Crystals that contain iron: computed mean nearest-neighbour distance, density and maximum atomic spin moment

For 14 crystals that contain iron we compute the mean nearest-neighbour distance, density and maximum atomic spin moment with PBEsol in the unnamed code. The table gives the values.

\begin{tabular}{lrrrr}
\hline
crystal & structure & mean nearest-neighbour distance (Å) & density (g/cm³) & max. spin moment of an atom (μB) \\
\hline
MnFe3Ni5Pt3 & Pmmm & 2.506 & 12.6 & 3.3 \\
FeNiPd2 & P4/mmm & 2.620 & 10.5 & 3.2 \\
HfFe6Ge6 & P6/mmm & 2.471 & 9.4 & 1.3 \\
MnFe2Co3Ni2 & Pmmm & 2.431 & 8.8 & 2.8 \\
FeCu2SnS4 & Fmm2 & 2.276 & 4.7 & 2.8 \\
Fe2Co3Ni3 & Fmmm & 2.459 & 9.1 & 2.7 \\
Ba2FeBiO6 & Fm-3m & 2.121 & 7.5 & 2.4 \\
Fe4N & P-43m & 1.753 & 7.5 & 1.6 \\
VFe2N3 & P3m1 & 1.825 & 5.9 & 0.3 \\
FeSn & P6/mmm & 2.620 & 8.5 & 1.8 \\
FeNiC2O6 & R-3 & 1.448 & 4.3 & 3.5 \\
KZr2FeO6 & Amm2 & 2.066 & 4.4 & 3.5 \\
FeCo2Ni3 & C2/m & 2.428 & 9.2 & 2.6 \\
MnFe6Co & Amm2 & 2.409 & 8.6 & 2.3 \\
\hline
\end{tabular}

The density and the mean nearest-neighbour distance tend to move together: where the density is higher, the mean nearest-neighbour distance is usually larger too. FeCo2Ni3 departs from this tendency. Its density is higher than that of FeSn (9.2 g/cm³ against 8.5 g/cm³), but its mean nearest-neighbour distance is smaller (2.428 Å against 2.620 Å).